## Calculated Fermi velocity and lattice parameter c across crystals of the NiAs type

Here we have 12 crystals of the NiAs type. Their Fermi velocity and lattice parameter c were computed with vdW-DF-cx, using SIESTA. The formula alone gives the mean atomic mass, so that column does not depend on the calculations.

\begin{tabular}{lrrr}
\hline
crystal & mean Fermi velocity (×10⁵ m/s) & mean atomic mass (u) & c (Å) \\
\hline
TiS & 2.7 & 40 & 6.4460 \\
AlCu & 7.9 & 45 & 8.2241 \\
SiGe & 11.7 & 50 & 5.9375 \\
GaS & 8.3 & 51 & 6.5173 \\
NbN & 4.6 & 53 & 5.5507 \\
MoN & 6.9 & 55 & 5.6717 \\
NbS & 5.3 & 62 & 6.6483 \\
AlRu & 5.6 & 64 & 7.8425 \\
CuSn & 11.4 & 91 & 5.0089 \\
WN & 8.0 & 99 & 5.7885 \\
HfS & 5.1 & 105 & 7.0440 \\
PtGe & 7.5 & 134 & 5.4030 \\
\hline
\end{tabular}

The Fermi velocity runs from 2.7 ×10⁵ m/s for TiS up to 11.7 ×10⁵ m/s for SiGe. In this table, the Fermi velocity and the lattice parameter c show no clear relation to each other.

For AlCu the Fermi velocity is 7.9 ×10⁵ m/s, for WN it is 8.0 ×10⁵ m/s, which is nearly the same. The lattice parameter c, however, is 8.2241 Å for AlCu and 5.7885 Å for WN. If we split the table, the 4 crystals that contain sulfur average 5.3 ×10⁵ m/s in Fermi velocity, the remaining ones 8.0 ×10⁵ m/s.